## The Debye temperature, mean nearest-neighbour distance and elastic constant C33 of crystals that contain molybdenum

In the table I have put together the Debye temperature, mean nearest-neighbour distance and elastic constant C33 of 15 crystals that contain molybdenum. I calculated every value myself in the unnamed plane-wave code at the PBEsol level.

| crystal | structure | elastic Debye temperature (K) | mean nearest-neighbour distance (Å) | C33 (GPa) |
|---|---|---|---|---|
| Rh5Mo | P-62m | 465 | 2.66 | 559 |
| RuMoGe | P-6m2 | 429 | 2.55 | 491 |
| Ta2MoN3 | P-6 | 500 | 2.06 | 613 |
| PtRhMo2 | P4mm | 373 | 2.68 | 418 |
| TiMo3N4 | P-6m2 | 809 | 2.13 | 752 |
| ZrHfMo4N6 | P312 | 707 | 2.18 | 766 |
| NbPt2Mo5 | P-4m2 | 366 | 2.56 | 485 |
| TiMo8 | I4/mmm | 458 | 2.69 | 465 |
| TaMo2CN2 | P-6m2 | 712 | 2.18 | 859 |
| Ti3Mo3C2N4 | P-3m1 | 732 | 2.15 | 681 |
| Nb5Mo3 | P4/mmm | 371 | 2.76 | 368 |
| KLaMoO4 | P4/nmm | 384 | 2.13 | 149 |
| TaMo2 | P-3m1 | 380 | 2.73 | 352 |
| TaWMoP3 | P3m1 | 492 | 2.46 | 490 |
| TaMoC2 | P-3m1 | 630 | 2.22 | 680 |

At the top of the range for elastic constant C33 is TaMo2CN2 with 859 GPa, and at the bottom is KLaMoO4 with 149 GPa. There is a rough trend in the table. The crystals with a higher elastic constant C33 usually also have a higher Debye temperature. I noticed at least one case that does not fit. With 485 GPa, the elastic constant C33 of NbPt2Mo5 is higher than the 149 GPa of KLaMoO4, but the Debye temperature of NbPt2Mo5 is lower, at 366 K against 384 K. If I only take the 5 crystals that contain nitrogen, the mean elastic constant C33 is 734 GPa. The other crystals give a mean of 446 GPa.